A table of computed density of states near the Fermi level and work function for films with (10-10) faces

This table gives computed density of states near the Fermi level and work function for 7 films with (10-10) faces. The calculations used PBEsol as implemented in GPAW.

```
crystal           crystal structure                     film  DOS within 0.2 eV of the Fermi level (states/eV per atom)  work function (eV)
Y(10-10)                        hcp                   15.6 Å                                                      1.926               3.366
CoSe(10-10)               NiAs type                   12.3 Å                                                      0.853               4.914
ScHf5(10-10)                  P-62m                   19.1 Å                                                      0.788               3.304
Al3CoNi2(10-10)               P-3m1                   14.0 Å                                                      0.620               4.479
Ni3Te4Cl2(10-10)                  –  10 Å, Cl at the surface                                                      0.535               5.513
AlNi(10-10)                    R-3m                    7.0 Å                                                      0.532               4.409
CuBi(10-10)               NiAs type                   11.3 Å                                                      0.308               4.082
```

Knowing the density of states near the Fermi level of a crystal here does not indicate its work function in any clear way. Y(10-10) has the highest density of states near the Fermi level in the table, at 1.926 states/eV per atom. CuBi(10-10) has the lowest, at 0.308 states/eV per atom. Ni3Te4Cl2(10-10) and AlNi(10-10) have nearly the same density of states near the Fermi level, at 0.535 states/eV per atom and 0.532 states/eV per atom. Their work functions differ clearly, at 5.513 eV and 4.409 eV.